# Calculated density and lattice parameter a for crystals of the Cu3Au type that contain carbon

Calculated with PBE in VASP 6.6.1: density and lattice parameter a of 17 crystals of the Cu3Au type that contain carbon. No calculation went into the mean atomic mass. It is taken from the formula.

```
crystal  density (g/cm³)  mean atomic mass (u)  a (Å)
B3C                    3                  11.1   2.91
SiC3                   3                  16.0   3.21
PC3                    3                  16.8   3.26
Mg3C                   2                  21.2   3.93
FeC3                   5                  23.0   3.09
CoC3                   5                  23.7   3.11
Si3C                   3                  24.1   3.68
K3C                    2                  32.3   5.12
MoC3                   6                  33.0   3.24
Ti3C                   5                  38.9   3.71
Zn3C                   7                  52.0   3.71
OsC3                  11                  56.6   3.26
Nb3C                   8                  72.7   3.89
Mo3C                   9                  75.0   3.76
Cd3C                   8                  87.3   4.18
Sn3C                   7                  92.0   4.50
Cs3C                   3                 102.7   6.14
```

Mostly, the lattice parameter a is larger in crystals whose mean atomic mass is higher. OsC3 and Mg3C go against this. OsC3 has the higher mean atomic mass (56.6 u against 21.2 u), yet its lattice parameter a is smaller: 3.26 Å against 3.93 Å. The lattice parameter a ranges from 2.91 Å for B3C to 6.14 Å for Cs3C. PBE usually gives volumes slightly larger than measured, and so densities slightly too low.